**Crystals of space group P-4m2: longitudinal speed of sound, lattice parameter c, density and estimated Vickers hardness**

Each of the 7 crystals of space group P-4m2 below appears with its longitudinal speed of sound, lattice parameter c, density and estimated Vickers hardness. The values come from calculations with WC in GPAW.

```
crystal  longitudinal speed of sound (km/s)   c (Å)  density (g/cm³)  estimated Vickers hardness (GPa)
GaBP2                                  7.74  5.1794             3.76                              12.1
Si2GeSn                                5.54  5.7960             4.26                               6.8
Al2SbAs                                5.16  5.9110             4.02                               5.1
AlInAs2                                4.75  5.8617             4.78                               4.9
GaAlSb2                                4.38  6.1251             4.90                               4.5
In2AsP                                 4.37  5.9687             5.22                               4.3
InAlSb2                                4.03  6.3007             5.08                               3.7
```

Sorting the crystals by longitudinal speed of sound gives exactly the same order as sorting them by estimated Vickers hardness, without exception. Of all entries, GaBP2 shows the highest longitudinal speed of sound (7.74 km/s), while InAlSb2 shows the lowest (4.03 km/s).